### Computed formation energy and lattice parameter a of crystals of space group P4mm that contain selenium

We calculated the formation energy and lattice parameter a of 10 crystals of space group P4mm that contain selenium with r2SCAN. The calculations were run in GPAW, and the results are collected in the table below.

\begin{tabular}{lrr}
\hline
crystal & formation energy (eV/atom) & a (Å) \\
\hline
Cu2Ag2TeSe & -0.0559 & 4.2645 \\
TiPbSe3 & -0.8760 & 4.8958 \\
NaGaTeSe & -0.3962 & 3.4526 \\
Na2Cu2TeSe & -0.6408 & 4.2204 \\
Cu3Se2 & -0.1365 & 3.8380 \\
Rb2Cu2TeSe & -0.6389 & 4.5368 \\
Li2Cu2TeSe & -0.6650 & 4.0386 \\
K2Cu2TeSe & -0.6718 & 4.4457 \\
GaAgTeSe & 0.0782 & 3.4434 \\
GaTlTeSe & -0.1099 & 3.4842 \\
\hline
\end{tabular}

Among these crystals the lattice parameter a is largest for TiPbSe3 and smallest for GaAgTeSe, with values of 4.8958 Å and 3.4434 Å. The formation energy and the lattice parameter a tend to run in opposite directions here. Where the formation energy is higher, the lattice parameter a is mostly smaller. One exception is Cu2Ag2TeSe. Its formation energy is higher than that of NaGaTeSe (-0.0559 eV/atom against -0.3962 eV/atom), yet its lattice parameter a is larger (4.2645 Å against 3.4526 Å). The lattice parameter a rises at every step along Li2Cu2TeSe 4.0386 Å, Na2Cu2TeSe 4.2204 Å, K2Cu2TeSe 4.4457 Å, Rb2Cu2TeSe 4.5368 Å. In this series one element is replaced by the next one down its group, and nothing else changes. These results do not tell us whether every crystal here can be made. A few of them exist only on paper.